**Notes on effective hole mass and band gap of crystals that contain silicon**

Below are the effective hole mass and band gap for 8 crystals that contain silicon. All values are my own calculations, done with GLLB-SC in GPAW. Structure relaxation was done earlier, with r2SCAN.

| crystal | hole mass (mₑ) | band gap (eV) |
|---|---|---|
| SiSn3O8 (C2/m) | 1.770 | 3.529 |
| Si2SnC3 (P6_3mc) | 0.483 | 2.070 |
| SiSe2 (P6_222) | 0.944 | 2.043 |
| Si13Ge (Cm) | 0.231 | 1.019 |
| Si4Ge5Sn (I-4) | 0.143 | 0.953 |
| Si3Sn2C (P321) | 0.408 | 0.857 |
| Si4GeSn (C222_1) | 0.178 | 0.791 |
| Si11Ge (Cm) | 0.269 | 0.772 |

Of all entries, SiSn3O8 comes out with the largest band gap (3.529 eV). The smallest band gap is that of Si11Ge, at 0.772 eV. On the whole, the effective hole mass is larger where the band gap is larger. An exception is Si4Ge5Sn: its band gap is larger than that of Si11Ge (0.953 eV against 0.772 eV), yet its effective hole mass is smaller (0.143 mₑ against 0.269 mₑ). Si13Ge and Si3Sn2C also go against the trend: Si13Ge has the larger band gap (1.019 eV against 0.857 eV), yet its effective hole mass is smaller, 0.231 mₑ against 0.408 mₑ for Si3Sn2C. Averaged over the 4 crystals that contain germanium, the band gap is 0.884 eV. For the rest it is 2.125 eV.